### Films that contain tantalum: density of states near the Fermi level and work function

The table lists the density of states near the Fermi level and work function of 13 films that contain tantalum, calculated with optB88-vdW in CP2K. The structures used here come from an earlier relaxation with PBEsol.

```
crystal         crystal structure    film  DOS within 0.2 eV of the Fermi level (states/eV per atom)  work function (eV)
TaNb(010)                    Cmmm   4.6 Å                                                       1.33               4.899
TiTaC(11-20)                 P3m1   6.1 Å                                                       0.80               3.589
HfTaSi(010)                  Pnma   7.2 Å                                                       0.79               4.080
Ta2W3Mo(010)                 Cmm2   9.1 Å                                                       0.73               4.971
TaIrSi(010)                  Pnma   7.6 Å                                                       0.66               5.148
TaNb3AsP3(010)                 Cm   8.4 Å                                                       0.62               4.818
ZrTa2C3(10-10)              P-3m1   5.5 Å                                                       0.54               4.883
TaNbAsP(100)                 Imm2   6.7 Å                                                       0.49               4.997
ZrTaN2(10-10)               P-3m1  10.4 Å                                                       0.47               4.298
TaNbCN(11-20)                 R3m   9.4 Å                                                       0.45               4.223
TaNbC2(110)                P4/mmm   6.7 Å                                                       0.42               3.823
Ta2NbC3(10-11)              P-62m   7.5 Å                                                       0.35               5.045
HfTa2C3(010)                 Immm   6.7 Å                                                       0.22               3.585
```

Sorting by density of states near the Fermi level leaves the work function without a recognizable pattern. TaIrSi(010) marks the upper end of the work function range with 5.148 eV, and HfTa2C3(010) the lower end with 3.585 eV. Averaged over the 6 crystals that contain carbon, the work function is 4.191 eV, against 4.744 eV for the rest.